Crystals that contain bismuth: transverse speed of sound, mean nearest-neighbour distance and effective electron mass

Below are calculated values of transverse speed of sound, mean nearest-neighbour distance and effective electron mass for 12 crystals that contain bismuth. The calculations used PBEsol in VASP. The mean atomic mass is given for reference. It follows from the formula alone.

| crystal | structure | transverse speed of sound (km/s) | mean nearest-neighbour distance (Å) | electron mass (mₑ) | mean atomic mass (u) |
|---|---|---|---|---|---|
| CsMgBi | P4/nmm | 1.43 | 3.2782 | 0.082 | 122.1 |
| RbMgBi | P4/nmm | 1.59 | 3.2404 | 0.056 | 106.3 |
| TiCoBi | half-Heusler | 2.45 | 2.5760 | 2.042 | 105.3 |
| Al3GaBiSb3 | Pmm2 | 2.35 | 2.6723 | 0.113 | 90.6 |
| TaPb2BiO6 | C2/m | 1.81 | 2.1296 | 0.431 | 90.0 |
| K4Ag2BiAs | Amm2 | 1.50 | 3.0130 | 0.228 | 82.0 |
| Al2InBiP2 | Cm | 2.59 | 2.4535 | 0.068 | 73.3 |
| GaAg2BiO4 | P-3m1 | 1.78 | 2.0911 | 0.380 | 69.8 |
| NaSn2BiO6 | R3 | 2.97 | 2.1170 | 1.017 | 56.5 |
| LiBiO3 | R3c | 2.97 | 2.0275 | 0.492 | 52.8 |
| Ca2BiSbO6 | C2/m | 2.94 | 2.0974 | 0.567 | 50.7 |
| Al2BBiO6 | C2 | 2.93 | 1.6369 | 0.843 | 37.0 |

Averaged over the 6 crystals that contain oxygen, the transverse speed of sound is 2.57 km/s. Averaged over all others, it is 1.99 km/s. In this table, the mean atomic mass tends to be lower where the transverse speed of sound is higher. Compare TiCoBi with K4Ag2BiAs. The transverse speed of sound of TiCoBi is higher, at 2.45 km/s versus 1.50 km/s. Its mean atomic mass, at 105.3 u versus 82.0 u, is higher all the same. NaSn2BiO6 and Al2BBiO6 form a further exception. NaSn2BiO6 has the higher transverse speed of sound, 2.97 km/s against 2.93 km/s, yet its mean atomic mass is higher, 56.5 u against 37.0 u.